**Computed formation energy and lattice parameter a of crystals of space group P3m1 that contain selenium**

For each of 10 crystals of space group P3m1 that contain selenium, the table gives the formation energy and lattice parameter a as calculated with rev-vdW-DF2 in VASP 6.6.1.

| crystal | formation energy (eV/atom) | a (Å) |
|---|---|---|
| Re2TeSe2S | -0.07 | 3.324 |
| ReMoSn2Se8 | -0.17 | 3.563 |
| Ta3WTe6Se2 | -0.35 | 3.573 |
| Pt2SnSe3S3 | -0.39 | 3.701 |
| TaMo3Te5Se3 | -0.39 | 3.480 |
| TiWTe2Se2 | -0.54 | 3.492 |
| Ta3WTe2Se6 | -0.59 | 3.465 |
| TiPbSe2S2 | -0.62 | 3.684 |
| TaW3SeS7 | -0.96 | 3.224 |
| Hf2SeS3 | -1.63 | 3.646 |

The lattice parameter a is largest for Pt2SnSe3S3 (3.701 Å) and smallest for TaW3SeS7 (3.224 Å). I see no clear connection between the lattice parameter a and the formation energy of these crystals. Averaged over the 4 crystals that contain tantalum, the lattice parameter a is 3.436 Å. For the rest it is 3.568 Å.